**Results for films with (010) faces that contain oxygen: band gap, electron affinity and mean nearest-neighbour distance**

This table gives calculated values of the band gap, electron affinity and mean nearest-neighbour distance for 10 films with (010) faces that contain oxygen. All values come from PBE calculations run in the unnamed plane-wave code.

```
crystal         crystal structure                    film  band gap (eV)  electron affinity (eV)  mean nearest-neighbour distance (Å)
La2NiSnO6(010)             P2_1/c                  11.6 Å            0.8                   4.020                               2.1177
ZrTiN2O(010)                   Cc                   5.4 Å            1.9                   3.848                               1.9503
ScTaO4(010)                  C2/c                   5.4 Å            3.7                   2.733                               1.9046
Mg2ZnHgO4(010)               Amm2                  15.9 Å            0.5                   5.088                               1.9947
ZrO2(010)                       –  10 Å, O at the surface            3.2                   3.771                               2.0701
Mg2ZnO3(010)                 Immm                   4.3 Å            2.3                   2.796                               2.1217
HfTiO4(010)                  P2/c                  11.2 Å            3.2                   4.444                               1.8924
Si2N2O(010)                Cmc2_1                  11.1 Å            3.1                   3.478                               1.6600
YTaO4(010)                   P2/c                  16.6 Å            4.1                   3.393                               1.9739
Li2VO3(010)                    Cc                   4.2 Å            0.3                   2.636                               1.7903
```

The electron affinity ranges from 2.636 eV for Li2VO3(010) to 5.088 eV for Mg2ZnHgO4(010). In this table, the electron affinity and the mean nearest-neighbour distance show no clear relation.